This table lists the formation energy, volume per atom and density of states near the Fermi level of 8 crystals of space group R3m. All values were calculated with PBEsol in VASP.

| crystal | formation energy (eV/atom) | volume per atom (Å³) | DOS within 0.2 eV of the Fermi level (states/eV per atom) |
|---|---|---|---|
| TiMoSiC | -0.491 | 12.77 | 0.8 |
| BiTe3 | 0.032 | 31.48 | 0.7 |
| In2AuSn2Sb | -0.051 | 26.94 | 0.4 |
| Hf2V2N3 | -1.381 | 11.09 | 0.4 |
| SrTiNi2As2 | -0.706 | 18.04 | 0.3 |
| HfNb3WC5 | -0.572 | 11.05 | 0.3 |
| SiSn2C | 0.555 | 21.05 | 0.2 |
| SbAs | -0.012 | 24.95 | 0.1 |

The density of states near the Fermi level and the formation energy do not follow each other in any clear way in this set. TiMoSiC has the highest density of states near the Fermi level in the table, at 0.8 states/eV per atom. SbAs has the lowest density of states near the Fermi level, at 0.1 states/eV per atom.

Some of these crystals exist only on paper. Calculations of this kind cannot show which of them can be made.